## Computed surface energy and band gap of films with (110) faces

Listed below are 6 films with (110) faces together with their surface energy and band gap. The values come from r2SCAN calculations performed in GPAW.

```
crystal      crystal structure    film  surface energy (J/m²)  band gap (eV)
LiCl(110)            rock salt  19.7 Å                    0.4          5.931
AlSb(110)          zinc blende   6.5 Å                    0.7          0.309
ScRh(110)            CsCl type   6.8 Å                    1.8          0.000
TaAs(110)               I4_1md   4.9 Å                    1.6          0.000
TaFeSb(110)       half-Heusler  10.4 Å                    2.2          0.000
Al2Pt(110)        antifluorite  12.5 Å                    1.5          0.000
```

Taken as a whole, the entries with a higher surface energy show a smaller band gap in most cases. The surface energy is highest for TaFeSb(110) and lowest for LiCl(110), with values of 2.2 J/m² and 0.4 J/m² respectively.